## Table of computed volume per atom and formation energy for crystals of space group P2_13

The following table presents the volume per atom and formation energy of 9 crystals of space group P2_13, as calculated with PET-OMat-S using UPET. The mean atomic mass requires no calculation of the crystal, since it is fixed by the chemical formula.

| crystal | mean atomic mass (u) | volume per atom (Å³) | formation energy (eV/atom) |
|---|---|---|---|
| NiSi | 43 | 11.428 | -0.40 |
| FeGe | 64 | 12.669 | -0.09 |
| NiGe | 66 | 13.169 | -0.17 |
| PdSi | 67 | 14.515 | -0.37 |
| AlIr | 110 | 14.256 | -0.79 |
| AlPt | 111 | 14.826 | -1.05 |
| PtSi | 112 | 15.367 | -0.44 |
| BaPtGe | 135 | 26.968 | -0.85 |
| BaPtAs | 136 | 26.562 | -0.98 |

The largest volume per atom in the table belongs to BaPtGe, with 26.968 Å³. The smallest volume per atom is that of NiSi, with 11.428 Å³. As a rule, though with some deviations, the crystals whose mean atomic mass is higher are also those whose volume per atom is larger. AlIr and PdSi do not follow the tendency. The mean atomic mass is 110 u for AlIr and 67 u for PdSi, so higher for AlIr, while the volume per atom of AlIr (14.256 Å³) is smaller than that of PdSi (14.515 Å³).